**The formation energy, band gap and volume per atom of crystals that contain lead from calculation**

We start with 14 crystals that contain lead. Their formation energy, band gap and volume per atom were calculated with revTPSS in VASP, and the table shows the results. The column with the mean atomic mass follows from the formula alone, not from the calculations.

\begin{tabular}{lrrrrr}
\hline
crystal & structure & mean atomic mass (u) & formation energy (eV/atom) & band gap (eV) & volume per atom (Å³) \\
\hline
SnPbTeS & P4/mmm & 121.39 & -0.326 & 0.0 & 29.6 \\
HfPbO3 & cubic perovskite & 86.74 & -2.576 & 2.4 & 14.1 \\
Pb6Te2Se3S & Cm & 147.28 & -0.451 & 0.2 & 30.7 \\
BaSn2PbO6 & Amm2 & 67.79 & -1.864 & 1.3 & 14.2 \\
GePbTeS & R3m & 109.87 & -0.294 & 0.5 & 26.6 \\
Pb3Te2S & P-3m1 & 151.48 & -0.436 & 0.6 & 31.3 \\
PbZrO3 & P4mm & 69.28 & -2.496 & 2.2 & 14.7 \\
BaZr2PbO6 & I4mm & 62.30 & -2.939 & 3.4 & 14.8 \\
ZrTiPb2O6 & P4mm & 64.95 & -2.408 & 1.8 & 13.6 \\
RhPb2 & I4/mcm & 172.44 & -0.114 & 0.0 & 21.4 \\
Sr3PbO & Pm-3m & 97.21 & -1.501 & 0.0 & 27.7 \\
BaTi2PbO6 & I4mm & 53.63 & -2.755 & 1.9 & 12.6 \\
HfPbO3 & P4mm & 86.74 & -2.602 & 2.2 & 14.1 \\
GeSnPb2 & P-4m2 & 151.44 & 0.312 & 0.0 & 35.4 \\
\hline
\end{tabular}

The formation energy ranges from -2.939 eV/atom for BaZr2PbO6 up to 0.312 eV/atom for GeSnPb2. A higher formation energy and a smaller band gap tend to go together in these crystals, even if not every crystal fits the pattern. GePbTeS and Sr3PbO are an example that does not fit. Although the formation energy of GePbTeS is higher (-0.294 eV/atom, versus -1.501 eV/atom for Sr3PbO), its band gap is larger (0.5 eV, versus 0.0 eV). It helps to split the table in two. Of the crystals, 8 contain oxygen, and their mean formation energy is -2.393 eV/atom, whereas the other crystals have a mean of -0.218 eV/atom.